### The change in volume per atom and distance to the site's neighbours of point defects in crystals that contain selenium from calculation

This table covers 11 point defects in crystals that contain selenium. For each of them it gives the change in volume per atom and distance to the site's neighbours. The values come from r2SCAN+D3(BJ) calculations run in VASP 6.6.1.

```
crystal    crystal structure                      defect  change in volume (%)  mean distance to neighbours (Å)
GaSe                   P-6m2                      25% Ir                -9.604                           2.4440
MoSe2               P6_3/mmc                      25% La                 8.953                           2.9193
Sn2SeS3                 P3m1   I-doped, cell of 24 atoms                 4.542                           3.0126
HfSnSe2S2               P3m1   I-doped, cell of 24 atoms                 2.996                           2.9525
GaIn3Se4                P3m1                    16.7% Si                -2.019                           2.4753
WSeS                   P-3m1  Br-doped, cell of 24 atoms                 0.175                           2.6450
InSe                     R3m  Sn-doped, cell of 28 atoms                 0.212                           2.7672
NbSe2                  P-6m2   P-doped, cell of 36 atoms                -0.467                           2.4394
HfTiSe2S2               P3m1   P-doped, cell of 24 atoms                -2.476                           2.5420
Al2TeSe               P6_3mc   P-doped, cell of 32 atoms                -1.776                           2.3550
WMoSe2S2                P3m1  As-doped, cell of 24 atoms                -0.766                           2.5268
```

The change in volume per atom ranges from -9.604 % for GaSe with 25% Ir to 8.953 % for MoSe2 with 25% La. The change in volume per atom and the distance to the site's neighbours tend to rise together. This holds for most, though not necessarily all, entries. P-doped NbSe2 and P-doped HfTiSe2S2 go against this tendency. P-doped NbSe2 has the larger change in volume per atom, -0.467 % against -2.476 %. Yet its distance to the site's neighbours is smaller, 2.4394 Å against 2.5420 Å. A further counterexample is P-doped Al2TeSe compared with GaSe with 25% Ir. The change in volume per atom of P-doped Al2TeSe is -1.776 %. The change in volume per atom of GaSe with 25% Ir is -9.604 %. Even so, the distance to the site's neighbours of P-doped Al2TeSe is smaller: 2.3550 Å for P-doped Al2TeSe against 2.4440 Å for GaSe with 25% Ir.